Each row is one of 12 films that contain carbon, with its calculated mean nearest-neighbour distance and surface energy. The method was PET-OMat-S, and the program was UPET.

| crystal | crystal structure | film | mean nearest-neighbour distance (Å) | surface energy (J/m²) |
|---|---|---|---|---|
| Ba2ScAsC(11-20) | P-6m2 | 6.3 Å | 2.7294 | 0.2 |
| ZrVC2(110) | P4/mmm | 6.7 Å | 2.1347 | 1.1 |
| TiTa2C3(100) | C2/m | 19.8 Å | 2.1733 | 1.4 |
| Nb2CN(100) | C2/m | 20.0 Å | 2.1771 | 1.1 |
| Ta2C(10-10) | CdI2 type | 5.4 Å | 2.1258 | 3.1 |
| Si3Ge4C(11-20) | R3m | 3.7 Å | 2.1888 | 0.6 |
| Co2C(100) | Pnnm | 6.5 Å | 1.8777 | 2.2 |
| GeC3(100) | Imm2 | 4.2 Å | 1.5631 | 1.0 |
| Cr2AlC(11-20) | P6_3/mmc | 5.6 Å | 2.0935 | 2.6 |
| ZrCS(010) | C2/m | 5.4 Å | 1.9301 | 1.1 |
| TaSi2SnC2(11-20) | P3m1 | 9.3 Å | 2.0351 | 1.5 |
| CO2(100) | P4_12_12 | 6.1 Å | 1.2936 | −0.7 |

- Across these rows, mean nearest-neighbour distance and surface energy vary without a clear pattern.
- Ta2C(10-10) has the highest surface energy in the table, 3.1 J/m². CO2(100) has the lowest surface energy, −0.7 J/m².
- Of the crystals, 3 contain tantalum. Their mean surface energy is 2.0 J/m², against 1.0 J/m² for the others.